Calculations with vdW-DF-cx, carried out in SIESTA 5.4.2, provide the band gap and effective electron mass of the 10 crystals that contain tin listed in the table below. The crystal structures used in these calculations had previously been relaxed with PBE.

```
crystal        structure  band gap (eV)  electron mass (mₑ)
Sr2ZrSnO6         P4/mbm          2.523                 0.4
SnSiO4                C2          2.447                 0.7
Mg2SiSnO6             Cm          2.274                 0.3
TiSnPb2O6         P4/mmm          1.851                 0.7
Zr3Sn3N8            R-3m          1.686                 0.5
Sr4Zr2SnPbO12       P4/m          1.624                 0.4
HfSn3O8             Pmm2          1.283                 0.2
SiSn3C4             Amm2          0.863                 0.3
CsRbSn2Br6        P4/mmm          0.666                 0.1
MgSnO3               R3m          0.425                 0.2
```

As a general tendency, rather than a rule, the crystals with a larger effective electron mass are also those with a larger band gap. The tendency does not hold for TiSnPb2O6 and Sr2ZrSnO6. The effective electron mass is 0.7 mₑ for TiSnPb2O6 and 0.4 mₑ for Sr2ZrSnO6, but the band gap of TiSnPb2O6, 1.851 eV, is smaller than the 2.523 eV of Sr2ZrSnO6.